Crystals that contain tin: mean nearest-neighbour distance and minimum direct gap

Below are the mean nearest-neighbour distance and minimum direct gap of 8 crystals that contain tin. All values were calculated at the LDA level with SIESTA.

```
crystal     structure  mean nearest-neighbour distance (Å)  minimum direct gap (eV)
SnPb4TeSe4        R3m                                 3.04                     0.17
TiSnS4           P3m1                                 2.49                     0.41
NaSnN          P6_3mc                                 2.29                     1.37
ZrSnSe3S         P3m1                                 2.65                     0.84
SnO2         P4_2/nmc                                 2.06                     0.81
SiSnC2          P-4m2                                 1.98                     2.09
MgSnO2           P4mm                                 2.04                     1.76
SnSO            P-4m2                                 2.22                     0.42
```

Crystals with a larger minimum direct gap tend to have a smaller mean nearest-neighbour distance, although the trend is not strict. An exception is NaSnN: its minimum direct gap (1.37 eV) is larger than that of SnO2 (0.81 eV), yet its mean nearest-neighbour distance (2.29 Å) is larger than that of SnO2 (2.06 Å).